Calculated mean nearest-neighbour distance, maximum zone-centre phonon frequency without LO shift, minimum optical phonon frequency and density for crystals of space group P4/mmm

The table below gives the mean nearest-neighbour distance, maximum zone-centre phonon frequency without LO shift, minimum optical phonon frequency and density of 13 crystals of space group P4/mmm, calculated with SevenNet-0 in SevenNet.

| crystal | mean nearest-neighbour distance (Å) | max. phonon at Γ, no LO shift (cm⁻¹) | min. optical phonon at Γ (cm⁻¹) | density (g/cm³) |
|---|---|---|---|---|
| ZnIn2SiO6 | 1.966 | 867.6 | −264 | 6.56 |
| LaScGa2O6 | 2.069 | 780.9 | −296 | 6.09 |
| Sr3ZrTi2O9 | 2.147 | 753.1 | −220 | 4.99 |
| LaLuSc2O6 | 2.174 | 780.8 | −211 | 6.30 |
| Sr2NbSbO6 | 2.221 | 562.6 | −67 | 5.52 |
| Sr2ZrPbO6 | 2.282 | 724.7 | −92 | 6.21 |
| Al2CoNi | 2.476 | 312.3 | 146 | 6.01 |
| Al2RhRu | 2.578 | 371.6 | 67 | 7.89 |
| CaCuSe2 | 2.604 | 171.7 | 29 | 4.68 |
| CoPt | 2.667 | 161.0 | 118 | 15.53 |
| Ti2CuRu | 2.672 | 221.2 | 37 | 7.36 |
| YVRu2 | 2.688 | 268.3 | 95 | 8.60 |
| GePb3Se4 | 2.980 | 154.1 | −124 | 7.34 |

Here mean nearest-neighbour distance and maximum zone-centre phonon frequency without LO shift tend to go in opposite directions: where the mean nearest-neighbour distance is larger, the maximum zone-centre phonon frequency without LO shift is mostly lower. A counterexample is YVRu2, which has a larger mean nearest-neighbour distance than CaCuSe2 (2.688 Å against 2.604 Å) and still a maximum zone-centre phonon frequency without LO shift that is higher (268.3 cm⁻¹ against 171.7 cm⁻¹). Among the crystals that contain oxygen, of which there are 6, the maximum zone-centre phonon frequency without LO shift averages 745.0 cm⁻¹. The rest of the table averages 237.2 cm⁻¹. Whenever the phonon table shows a negative frequency, keep in mind that it is really an imaginary one. Its presence means that this form of the structure is not stable.